Collected below are 7 crystals of two elements and their density of states near the Fermi level and Fermi velocity, each value the result of a PBE calculation in PySCF 2.15.1. Structural relaxation was done beforehand, with r2SCAN.

| crystal | DOS within 0.2 eV of the Fermi level (states/eV per atom) | mean Fermi velocity (×10⁵ m/s) |
|---|---|---|
| TiSb (NiAs type) | 0.910 | 2.51 |
| TiSb (rock salt) | 1.054 | 3.53 |
| HfRh3 (Cu3Au type) | 0.880 | 4.30 |
| HfRu3 (Cu3Au type) | 1.105 | 4.63 |
| CdTe (rock salt) | 0.435 | 5.47 |
| SiGe2 (I4/mmm) | 0.421 | 11.02 |
| BP (rock salt) | 0.380 | 11.02 |

As a rule, the density of states near the Fermi level falls as the Fermi velocity rises in this table. HfRu3 and TiSb (NiAs type) go against this tendency. HfRu3 has the higher Fermi velocity (4.63 ×10⁵ m/s against 2.51 ×10⁵ m/s), yet its density of states near the Fermi level is higher than that of TiSb (NiAs type): 1.105 states/eV per atom compared with 0.910 states/eV per atom.